Listed below are the magnetocrystalline anisotropy energy and mean nearest-neighbour distance of 9 crystals that contain iron, as calculated with PBEsol in GPAW.

```
crystal     structure  magnetic anisotropy, positive for an easy axis (meV/atom)  mean nearest-neighbour distance (Å)
Fe3Sn        P6_3/mmc                                                    -0.0799                               2.5125
Fe6SiGeSn         P-6                                                    -0.0384                               2.3889
Fe6SiGe2        P-62m                                                    -0.0270                               2.3664
TaNbFe6        P4/mmm                                                    -0.0146                               2.5690
NbFe3      Cu3Au type                                                     0.0000                               2.5690
FeCo        CsCl type                                                     0.0000                               2.4344
TaFe3      Cu3Au type                                                     0.0000                               2.5741
Fe6Si            R-3m                                                     0.0403                               2.4063
FeGe           P6/mmm                                                     0.0406                               2.4501
```

The highest magnetocrystalline anisotropy energy in the table is found for FeGe (0.0406 meV/atom), and the lowest magnetocrystalline anisotropy energy for Fe3Sn (-0.0799 meV/atom). No clear relation between mean nearest-neighbour distance and magnetocrystalline anisotropy energy is apparent in this table.